The data cover 10 point defects in crystals that contain carbon. Their distance to the site's neighbours, substitution energy, change in volume per atom and density of states near the Fermi level were computed in VASP at the PBE level.

```
crystal  crystal structure                                                                defect  mean distance to neighbours (Å)  substitution energy (eV)  change in volume (%)  DOS within 0.4 eV of the Fermi level (states/eV per atom)
TaVC                  P3m1                                             O-doped, cell of 27 atoms                           2.1569                      −1.9                 −0.28                                                        0.5
TaSiC2                P3m1  Nb-doped, +1.5% biaxial strain in the (0001) plane, cell of 32 atoms                           2.1010                       0.0                  0.00                                                        0.2
Si4GeC                  Cm                                             N-doped, cell of 36 atoms                           2.0491                      −0.4                  0.18                                                        0.1
V3CN2                P-3m1                                             O-doped, cell of 24 atoms                           2.2054                      −2.8                  0.53                                                        0.7
Ta4NbC5               C2/m                                             B-doped, cell of 30 atoms                           2.2647                       0.0                  0.53                                                        0.3
NbW2CN2               P3m1                                            Hf-doped, cell of 24 atoms                           2.3046                      −0.5                  0.84                                                        0.2
Si3C                 P-4m2                                             O-doped, cell of 32 atoms                           2.3122                      −3.3                  0.99                                                        0.1
TaC                WC type                                             S-doped, cell of 36 atoms                           2.4427                      −1.5                  2.02                                                        0.7
Ti5CN4                I4/m                                            Sn-doped, cell of 30 atoms                           2.1944                       6.5                  2.40                                                        0.4
HfTaC2                R-3m                                            Cl-doped, cell of 28 atoms                           2.5345                       2.3                  3.44                                                        0.3
```

The distance to the site's neighbours mostly rises with the change in volume per atom. Crystals with a larger change in volume per atom usually show a larger distance to the site's neighbours. Sn-doped Ti5CN4 and Hf-doped NbW2CN2 go against this tendency. Sn-doped Ti5CN4 has the larger change in volume per atom of the two (2.40 % against 0.84 %). Yet its distance to the site's neighbours is smaller (2.1944 Å against 2.3046 Å). The largest change in volume per atom in the table belongs to Cl-doped HfTaC2, at 3.44 %. The smallest belongs to O-doped TaVC, at −0.28 %.

Defect energies are given for neutral defects. The reference for exchanged atoms is the pure elements.